## The formation energy, density of states near the Fermi level and Fermi velocity of crystals of space group R-3m that contain sulfur

The table below gives the formation energy, density of states near the Fermi level and Fermi velocity of 9 crystals of space group R-3m that contain sulfur, calculated with PBEsol in VASP.

| crystal | formation energy (eV/atom) | DOS within 0.2 eV of the Fermi level (states/eV per atom) | mean Fermi velocity (×10⁵ m/s) |
|---|---|---|---|
| AuSbS2 | −0.047 | 0.301 | 7.349 |
| Cd2SeS | −0.493 | 0.231 | 3.191 |
| NaSnS2 | −0.733 | 0.517 | 3.628 |
| VGaS2 | −0.718 | 0.449 | 4.764 |
| TaVS2 | −0.558 | 1.107 | 3.247 |
| HgSnS2 | −0.264 | 0.356 | 6.026 |
| Ag2SeS | −0.009 | 0.495 | 7.197 |
| CuSbS2 | −0.159 | 0.173 | 4.812 |
| Ni2SeS | −0.266 | 0.639 | 4.949 |

You will see that formation energy and Fermi velocity tend to rise together: where the formation energy is higher, the Fermi velocity is mostly higher as well. Cd2SeS and NaSnS2 run against this: Cd2SeS has the higher formation energy (−0.493 eV/atom against −0.733 eV/atom), yet its Fermi velocity is lower (3.191 ×10⁵ m/s against 3.628 ×10⁵ m/s).